Values of density and volume per atom in elemental crystals

We computed the density and volume per atom of 7 elemental crystals at the LDA level in the unnamed plane-wave code, and the table gathers the values.

| crystal | structure | density (g/cm³) | volume per atom (Å³) |
|---|---|---|---|
| Br | Cmce | 4.82 | 27.5 |
| Se | Pm-3n | 6.80 | 19.3 |
| Bi | bcc | 11.82 | 29.4 |
| Mn | hcp | 9.08 | 10.1 |
| Al | Pm-3n | 2.76 | 16.2 |
| Sn | Fmmm | 6.71 | 29.4 |
| V | P6_3/mmc | 6.55 | 12.9 |

Knowing the volume per atom of a crystal in this set says little about its density. To obtain the density, we divide the mean atomic mass by the volume per atom and, for a mass in u and a volume in Å³, multiply by 1.6605 to express the result in g/cm³.